# Calculated maximum atomic spin moment and maximum gap near the Fermi level in point defects in crystals that contain zirconium

The table lists maximum atomic spin moment and maximum gap near the Fermi level for 14 point defects in crystals that contain zirconium. All values were calculated with PBE in GPAW 26.7.0. Relaxation of the structures was done separately, with PBEsol.

\begin{tabular}{lrrrr}
\hline
crystal & crystal structure & defect & max. spin moment of an atom (μB) & max. gap near the Fermi level (eV) \\
\hline
Ba3ZrTi2O9 & P-3m1 & O interstitial, cell of 31 atoms & 0.772 & 1.2 \\
ZrTiO4 & I-4m2 & Zr vacancy, −1\% biaxial strain in the (001) plane, cell of 29 atoms & 0.620 & 2.3 \\
ZrO2 & P2\_1/c & Zr vacancy, cell of 23 atoms & 0.433 & 3.4 \\
ZrHfSi2O8 & I-4 & Si vacancy (site 2 of 2), cell of 23 atoms & 0.431 & 3.8 \\
ZrHf2TiO8 & P-42m & Li interstitial, cell of 25 atoms & 0.391 & 3.3 \\
Li4ZrO4 & Cmcm & 12.5\% N & 0.273 & 3.0 \\
BaZrO3 & I4/mcm & 16.7\% N & 0.272 & 1.8 \\
Ba2ZrHfO6 & P4/mmm & 16.7\% N & 0.268 & 2.1 \\
Zr2SiGeO8 & P-4m2 & Sb-doped, cell of 24 atoms & 0.181 & 2.9 \\
Zr3Ge3N8 & R3 & Ge vacancy, cell of 27 atoms & 0.179 & 1.6 \\
Zr3HfO8 & Pmm2 & Bi-doped, cell of 24 atoms & 0.175 & 2.9 \\
Li2ZrF6 & P-31m & Cu interstitial, cell of 28 atoms & 0.150 & 1.8 \\
Zr2HfTiO8 & P-42m & La-doped, cell of 24 atoms & 0.080 & 3.3 \\
BaZrB2O6 & R-3 & In-doped, cell of 40 atoms & 0.044 & 4.3 \\
\hline
\end{tabular}

Sorting the table by the maximum atomic spin moment does not bring the maximum gaps near the Fermi level into any clear order. The maximum gap near the Fermi level is largest for In-doped BaZrB2O6 (4.3 eV). It is smallest for the O interstitial in Ba3ZrTi2O9 (1.2 eV).